Below are the mean nearest-neighbour distance, effective hole mass, minimum direct gap and effective electron mass of 7 crystals of three elements. Each value was computed with r2SCAN in the unnamed plane-wave code.

| crystal | mean nearest-neighbour distance (Å) | hole mass (mₑ) | minimum direct gap (eV) | electron mass (mₑ) |
|---|---|---|---|---|
| Na6BiSb (P-6m2) | 3.13 | 0.2 | 0.564 | 0.076 |
| Ge2CO6 (C2) | 1.54 | 3.5 | 4.656 | 0.517 |
| LiGaS2 (I-42d) | 2.32 | 0.6 | 3.626 | 0.373 |
| Sc3In2N5 (R-3m) | 2.27 | 0.4 | 2.224 | 0.644 |
| Zn7CdO8 (Amm2) | 1.98 | 0.5 | 0.888 | 0.156 |
| Ti3GeO8 (C2/m) | 1.91 | 2.0 | 1.855 | 0.836 |
| HfTiS4 (P-4m2) | 2.46 | 0.3 | 0.571 | 0.207 |

Of the crystals listed, Na6BiSb has the largest mean nearest-neighbour distance, 3.13 Å, and Ge2CO6 has the smallest, 1.54 Å. Crystals with a larger effective hole mass tend to have a smaller mean nearest-neighbour distance. The tendency does not hold for LiGaS2 and Sc3In2N5. The effective hole mass of LiGaS2, 0.6 mₑ, is larger than that of Sc3In2N5, 0.4 mₑ, but its mean nearest-neighbour distance, 2.32 Å, is larger than the 2.27 Å of Sc3In2N5.